### Calculated elastic constant C44, elastic constant C13, Young's modulus and elastic constant C33 of crystals that contain indium

Below, 7 crystals that contain indium are compared by their elastic constant C44, elastic constant C13, Young's modulus and elastic constant C33. Every entry is a calculated result, obtained with MACE-MPA-0 in MACE 0.3.16.

```
crystal,C44 (GPa),C13 (GPa),Young's modulus (GPa),C33 (GPa)
YSc4InN6 (P4mm),140,104.74,304.65,266.51
GaInO3 (R3c),64,95.30,187.43,229.12
ScMnIn2Ni4 (R-3m),30,70.40,104.16,223.79
LuScIn2O6 (P-3m1),66,101.69,150.06,215.28
Y2AlInN4 (P-4m2),41,83.79,139.91,146.88
InB4Sb4P (I-4),40,75.13,86.95,126.22
Mg14InSb (P-6m2),14,28.07,40.82,66.57
```

In general, the elastic constant C44 rises with the Young's modulus, though not in every case. GaInO3 and LuScIn2O6 run against this tendency. GaInO3 has the higher Young's modulus (187.43 GPa against 150.06 GPa), yet its elastic constant C44 is lower (64 GPa against 66 GPa). The Young's modulus ranges from 40.82 GPa for Mg14InSb to 304.65 GPa for YSc4InN6.